Crystals with the half-Heusler structure: phonon-limited hole mobility at 300 K and band gap

This section reports phonon-limited hole mobility at 300 K and band gap of 9 crystals with the half-Heusler structure, computed with r2SCAN in VASP. The mobility also draws on other calculations: HSE06 bands from VASP, and GGA electron–phonon couplings from Quantum ESPRESSO.

| crystal | hole mobility at 300 K (cm²/(V s)) | band gap (eV) |
|---|---|---|
| TiPtSn | 59.0 | 0.98 |
| LiZnAs | 203.8 | 1.23 |
| LiAlC | 129.0 | 1.17 |
| TaAlPt | 275.3 | 0.83 |
| ScPdP | 710.7 | 0.68 |
| ScPdSb | 610.7 | 0.34 |
| ZrPtGe | 180.1 | 1.36 |
| NbRhSi | 358.1 | 0.67 |
| ScAuGe | 758.2 | 0.38 |

In general, the band gap is smaller where the phonon-limited hole mobility at 300 K is higher. The relation is a tendency, not a rule. The tendency does not hold for LiZnAs compared with TiPtSn. With a higher phonon-limited hole mobility at 300 K (203.8 cm²/(V s), against 59.0 cm²/(V s) for TiPtSn), LiZnAs has a larger band gap, 1.23 eV against 0.98 eV. Of the crystals listed, ZrPtGe has the largest band gap, at 1.36 eV, and ScPdSb the smallest, at 0.34 eV. The 3 crystals that contain scandium have a mean band gap of 0.47 eV. For the others the mean is 1.04 eV.